**Results for crystals of space group R3m: elastic constant C33, elastic constant C12 and density**

We calculate the elastic constant C33, elastic constant C12 and density of 18 crystals of space group R3m with PET-OMat-S, using UPET 0.3.1, and collect the values in the table below.

| crystal | C33 (GPa) | C12 (GPa) | density (g/cm³) |
|---|---|---|---|
| Ti6VC2N5 | 462 | 153.5 | 5.31 |
| ZrVWC2 | 392 | 107.9 | 9.46 |
| AlCoPt2 | 347 | 141.9 | 13.96 |
| TiNi9Mo2 | 336 | 164.0 | 9.00 |
| TiNbPC | 322 | 106.4 | 5.71 |
| Cr3PO7 | 252 | 122.4 | 3.76 |
| YGaIn3N5 | 218 | 83.2 | 6.05 |
| CoNi4AgSn2 | 212 | 120.5 | 9.46 |
| Al4SiC2 | 165 | 104.4 | 2.71 |
| Al3Ga2Sb4P | 106 | 31.3 | 4.36 |
| MgGeAsP | 105 | 55.6 | 3.44 |
| ZnAlSbSe | 101 | 30.4 | 4.49 |
| Si4GeSn5 | 98 | 27.8 | 4.58 |
| Al2Ga2PdGe | 93 | 70.8 | 5.45 |
| CuSnTeSe | 89 | 48.4 | 6.85 |
| Ge2SnPb | 79 | 25.5 | 6.16 |
| GaIn2AuSb4 | 64 | 31.1 | 6.16 |
| SnPb4TeSe4 | 51 | 22.2 | 7.54 |

Sorting by elastic constant C12 leaves the density without a recognizable pattern. For Cr3PO7 and CoNi4AgSn2, the density differs clearly (3.76 g/cm³ and 9.46 g/cm³), although the elastic constant C12 is nearly the same (122.4 GPa and 120.5 GPa). Among the 4 crystals that contain phosphorus, the mean density is 4.32 g/cm³, against 6.94 g/cm³ for all other entries. Al4SiC2 marks the lower end of the density values with 2.71 g/cm³, and AlCoPt2 the upper end with 13.96 g/cm³.